**Calculated volume per atom, band gap and density of states near the Fermi level of crystals of space group I4_1/amd**

I run HSE06 calculations in the unnamed code for 7 crystals of space group I4_1/amd, and the table shows the resulting volume per atom, band gap and density of states near the Fermi level.

```
crystal,volume per atom (Å³),band gap (eV),DOS within 0.2 eV of the Fermi level (states/eV per atom)
LaGe2,23.95,0.0,0.28
WB,10.27,0.0,0.24
HfCuN2,11.44,0.0,0.23
Sn,27.35,0.0,0.41
Ti2N,12.37,0.0,0.27
MoB,10.14,0.0,0.27
LaGa2,23.88,0.0,0.50
```

On the whole, the volume per atom rises with the density of states near the Fermi level: where the density of states near the Fermi level is higher, the volume per atom tends to be larger too. Compare MoB with HfCuN2. The density of states near the Fermi level is 0.27 states/eV per atom for MoB and 0.23 states/eV per atom for HfCuN2. The volume per atom is 10.14 Å³ and 11.44 Å³. So MoB has the higher density of states near the Fermi level and yet the smaller volume per atom.